# Crystals that contain oxygen: band gaps

The table lists the band gaps of 9 crystals that contain oxygen, calculated with G0W0@PBE in VASP. The crystal structures were relaxed beforehand with r2SCAN, a different method from the one used for these values. Mean atomic masses come straight from the formula, not from the calculations.

| crystal | structure | band gap (eV) | mean atomic mass (u) |
|---|---|---|---|
| TiO2 | P6_222 | 5.6 | 26.62 |
| Ba2TaGaO6 | Fm-3m | 5.4 | 62.13 |
| GeSnO4 | C2 | 4.9 | 42.56 |
| BaZrO3 | cubic perovskite | 4.6 | 55.31 |
| Hf2SiSnO8 | Imm2 | 4.3 | 52.65 |
| HfTi3O8 | Cm | 3.8 | 37.51 |
| HfSn3O8 | P-42m | 3.0 | 55.22 |
| HfSn3O8 | Cmmm | 2.0 | 55.22 |
| Ge3PbO8 | C2/m | 1.5 | 46.09 |

In this table, no clear link between the band gap and the mean atomic mass can be seen. At the top of the range of band gap is TiO2 with 5.6 eV. At the bottom is Ge3PbO8 with 1.5 eV.